Calculated values of density and volume per atom for 12 crystals of space group C2/m follow. Method: PBE, program: CP2K 2026.2.

| crystal | density (g/cm³) | volume per atom (Å³) |
|---|---|---|
| Ti3SiO8 | 4.14 | 10.01 |
| WAs2 | 10.63 | 17.37 |
| Si2Ge | 3.32 | 21.49 |
| Al5Ni | 3.59 | 14.91 |
| TaNb2C3 | 9.88 | 11.29 |
| Si2Pb | 5.54 | 26.33 |
| YSc2N3 | 4.83 | 12.64 |
| CuAu2Sn3 | 9.95 | 22.62 |
| Ti7C2N5 | 5.23 | 9.74 |
| Ti5S8 | 3.47 | 18.25 |
| Zr2HfSnS8 | 4.24 | 24.05 |
| Ru2W3Si10 | 8.49 | 13.50 |

Sorting by density gives no recognizable pattern in volume per atom. Mean atomic mass in u divided by volume per atom in Å³, times 1.6605, gives the density in g/cm³. TaNb2C3 and CuAu2Sn3 have nearly the same density, 9.88 g/cm³ and 9.95 g/cm³, but clearly different volumes per atom, 11.29 Å³ and 22.62 Å³. For the remaining entries the mean volume per atom is 18.24 Å³, against 12.67 Å³ for the 3 that contain titanium. The volume per atom is largest for Si2Pb at 26.33 Å³ and smallest for Ti7C2N5 at 9.74 Å³.